# Comparing crystals of space group Pnnm by lattice parameter a and band gap

The table below lists the lattice parameter a and band gap of 7 crystals of space group Pnnm, all calculated with r2SCAN+rVV10 in the unnamed plane-wave code.

| crystal | a (Å) | band gap (eV) |
|---|---|---|
| NiSb2 | 5.19 | 0.00 |
| RuSb2 | 5.96 | 0.16 |
| RuAs2 | 5.43 | 0.57 |
| MgNb2S4 | 5.78 | 0.62 |
| RuP2 | 5.11 | 0.63 |
| InSe | 4.60 | 0.90 |
| InS | 4.45 | 1.41 |

On the whole, the lattice parameter a and the band gap move in opposite directions: a larger lattice parameter a tends to come with a smaller band gap. MgNb2S4 and NiSb2 do not follow this. The lattice parameter a of MgNb2S4 is larger (5.78 Å versus 5.19 Å), but its band gap of 0.62 eV is larger than the 0.00 eV of NiSb2.